Table of ionisation energy, electron affinity and band gap for films with (001) faces

Each row of the table is one of 9 films with (001) faces. The columns give the ionisation energy, electron affinity and band gap. All entries were obtained with WC in SIESTA. Before these calculations, all structures were relaxed with PBEsol.

```
crystal       crystal structure    film  ionisation energy (eV)  electron affinity (eV)  band gap (eV)
SiGeN2O(001)               P2_1  19.2 Å                    6.43                   3.608            2.8
TiCu4S4(001)              I-42m  20.9 Å                    5.78                   4.798            1.0
CaTe(001)             rock salt  15.7 Å                    4.51                   2.744            1.8
CsSrBr3(001)               Pnma  16.2 Å                    6.19                   1.777            4.4
ZrTiO4(001)                P2/c  12.7 Å                    5.84                   3.638            2.2
LiNbO3(001)                C2/c   9.8 Å                    5.94                   3.120            2.8
Na2SO4(001)                Fddd  15.4 Å                    6.84                   1.779            5.1
PbS(001)              rock salt  14.8 Å                    4.21                   3.513            0.7
SrWO4(001)               I4_1/a  11.8 Å                    6.89                   2.586            4.3
```

Sorted by ionisation energy, the table starts with PbS(001) at 4.21 eV. It ends with SrWO4(001) at 6.89 eV. Where the band gap is larger, the ionisation energy is mostly higher too. Compare CaTe(001) with TiCu4S4(001). CaTe(001) has the larger band gap of the two, 1.8 eV against 1.0 eV. Its ionisation energy is still lower, 4.51 eV against 5.78 eV. This pair is an exception. Split the table into the 5 crystals that contain oxygen and the others. The mean ionisation energy is 6.39 eV in the first group. It is 5.17 eV in the second.